Crystals of space group Immm that contain oxygen compared by effective hole mass and band gap

For 8 crystals of space group Immm that contain oxygen we tabulate the effective hole mass and band gap. These are computed results, obtained with mBJ using VASP. Structural relaxation was carried out earlier with PBEsol and not repeated for these calculations.

\begin{tabular}{lrr}
\hline
crystal & hole mass (mₑ) & band gap (eV) \\
\hline
LuTa2AlO8 & 1.528 & 3.70 \\
Si3SnO8 & 1.605 & 4.87 \\
CsKAg2O2 & 1.766 & 2.62 \\
HfSi2SnO8 & 1.868 & 4.05 \\
TiSi2SnO8 & 1.880 & 3.03 \\
SiGeSn6O16 & 2.022 & 2.69 \\
Si2SnCO8 & 2.027 & 3.84 \\
Sc2TaNbO8 & 2.304 & 3.19 \\
\hline
\end{tabular}

The largest effective hole mass in the table belongs to Sc2TaNbO8, at 2.304 mₑ, and the smallest to LuTa2AlO8, at 1.528 mₑ. Sorting the crystals by band gap does not bring any clear order to the effective hole mass.